# The basal-plane lattice thermal conductivity at 300 K and bulk modulus of crystals of three elements

For 10 crystals of three elements I calculated the basal-plane lattice thermal conductivity at 300 K and bulk modulus with PET-OMAD-S, using UPET 0.3.1, and the following table sets out the results.

```
crystal          basal-plane lattice thermal conductivity at 300 K (W/(m K))  bulk modulus (GPa)
NaLiTe (P4/nmm)                                                         2.22               23.67
RbLuS2 (R-3m)                                                           3.14               41.99
AlIn3Sb4 (P3m1)                                                         7.77               43.08
MgCd2Se3 (P3m1)                                                         4.98               49.28
Mg2CdS3 (I-4m2)                                                         9.95               57.45
Zn2CdS3 (I-4m2)                                                        15.31               69.77
GaAlP2 (I-42d)                                                         39.71               80.59
KNbO3 (R3m)                                                             8.73              123.15
LiAlO2 (R-3m)                                                          25.54              140.03
InAlN2 (P3m1)                                                          87.02              159.30
```

Of the crystals in the table, InAlN2 has the highest basal-plane lattice thermal conductivity at 300 K (87.02 W/(m K)) and NaLiTe the lowest (2.22 W/(m K)). Broadly, I see bulk modulus and basal-plane lattice thermal conductivity at 300 K rising and falling together here, in the sense that a higher bulk modulus tends to come with a higher basal-plane lattice thermal conductivity at 300 K. I would point to KNbO3 and Zn2CdS3 as a case that goes against this. Although KNbO3 has the higher bulk modulus (123.15 GPa, compared with 69.77 GPa), its basal-plane lattice thermal conductivity at 300 K (8.73 W/(m K)) is lower than that of Zn2CdS3 (15.31 W/(m K)). If I average the basal-plane lattice thermal conductivity at 300 K over the 4 crystals that contain aluminium, I get 40.01 W/(m K). For the rest the mean is 7.39 W/(m K).